How crystals of space group P2 compare in formation energy, density and volume per atom

Calculations with PBE in the unnamed code supply the formation energy, density and volume per atom of 12 crystals of space group P2, which the following table sets side by side. The mean atomic mass is simple arithmetic on the formula, not an output of the calculations.

```
crystal       formation energy (eV/atom)  density (g/cm³)  mean atomic mass (u)  volume per atom (Å³)
GeBiSbTe4                         −0.059              6.3                130.54                  34.2
TiNbAl4                           −0.150              4.1                 41.45                  16.8
Al2Ga2SbAs2P                      −0.343              4.2                 62.00                  24.4
TiVSi2Ge2                         −0.362              5.8                 50.04                  14.5
TaNbMoSi6                         −0.491              6.9                 59.81                  14.3
Na5In3O4                          −1.008              3.7                 43.62                  19.6
GeSnO4                            −1.453              4.4                 42.56                  16.2
SnSiO4                            −2.027              3.7                 35.13                  15.6
Ta4SbAs3O16                       −2.139              6.6                 55.26                  13.9
HfV2MoO8                          −2.415              5.6                 42.03                  12.4
HfTi2RuO8                         −2.532              5.6                 41.94                  12.4
YScTaNbO8                         −3.153              5.9                 44.64                  12.5
```

- Crystals with a higher formation energy mostly have a larger volume per atom as well.
- With a formation energy of −0.362 eV/atom, TiVSi2Ge2 outranks Na5In3O4 at −1.008 eV/atom. Its volume per atom, however, comes out smaller: 14.5 Å³ for TiVSi2Ge2 against 19.6 Å³ for Na5In3O4.
- TaNbMoSi6 and GeSnO4 break the pattern too. TaNbMoSi6 has the higher formation energy, −0.491 eV/atom against −1.453 eV/atom, yet its volume per atom of 14.3 Å³ is smaller than the 16.2 Å³ of GeSnO4.
- The mean formation energy reaches −2.104 eV/atom in the 7 crystals that contain oxygen and −0.281 eV/atom in the remaining crystals.